## A table of computed longitudinal speed of sound and formation energy for crystals that contain manganese

The table lists 7 crystals that contain manganese with their longitudinal speed of sound and formation energy. We calculated these values with SevenNet-0, using SevenNet.

```
crystal,longitudinal speed of sound (km/s),formation energy (eV/atom)
Mn2NiIr (C2/m),5.818,-0.009
MnFe2Ni9 (P-3m1),5.456,-0.046
MnFe3Ni12 (P4/mmm),5.392,-0.039
MnNi5PdPt (Pmmm),4.792,-0.025
Mn3FeIr12 (Im-3m),4.433,-0.120
MnCdS2 (I-42d),4.300,-0.610
MnCdSe2 (I-42d),3.833,-0.526
```

A higher formation energy usually goes with a higher longitudinal speed of sound in this set. An exception appears for MnNi5PdPt and MnFe2Ni9. Their formation energies are -0.025 eV/atom and -0.046 eV/atom, so the formation energy of MnNi5PdPt is higher. Their longitudinal speeds of sound are 4.792 km/s and 5.456 km/s, so the longitudinal speed of sound of MnNi5PdPt is lower. Averaged over the 4 crystals that contain nickel, the longitudinal speed of sound is 5.364 km/s. The other crystals give a mean of 4.189 km/s.